### Calculated effective electron mass and effective hole mass for crystals that contain oxygen

We calculated the effective electron mass and effective hole mass of 12 crystals that contain oxygen with PBE, using CP2K. The table shows the results. The mean atomic mass is taken from the formula, so it is not an output of the calculations.

| crystal | electron mass (mₑ) | mean atomic mass (u) | hole mass (mₑ) |
|---|---|---|---|
| HfSnO3 (cubic perovskite) | 0.24 | 69.0 | 0.387 |
| InCu2BiO4 (P2/m) | 0.54 | 64.4 | 1.190 |
| PbCO3 (Pnma) | 0.65 | 53.4 | 2.431 |
| LaNbO4 (Cmmm) | 0.73 | 49.3 | 1.336 |
| LiTaO3 (P4/mbm) | 0.46 | 47.2 | 1.694 |
| GeSnO4 (Pnc2) | 0.15 | 42.6 | 2.295 |
| Cs2Li2SiO4 (P-1) | 0.46 | 41.3 | 4.217 |
| ZrGe3O8 (C222) | 0.37 | 36.4 | 2.873 |
| SrCaTi2O6 (Amm2) | 0.71 | 31.9 | 1.258 |
| YBO3 (cubic perovskite) | 0.47 | 29.5 | 0.714 |
| TiSi2SnO8 (Pmmn) | 1.62 | 29.2 | 1.696 |
| ScAlO3 (R3m) | 1.65 | 24.0 | 0.889 |

No clear connection between the effective hole mass and the effective electron mass can be seen in this table. The effective hole mass is almost equal for LiTaO3 and TiSi2SnO8, at 1.694 mₑ and 1.696 mₑ, while the effective electron mass differs clearly, at 0.46 mₑ and 1.62 mₑ.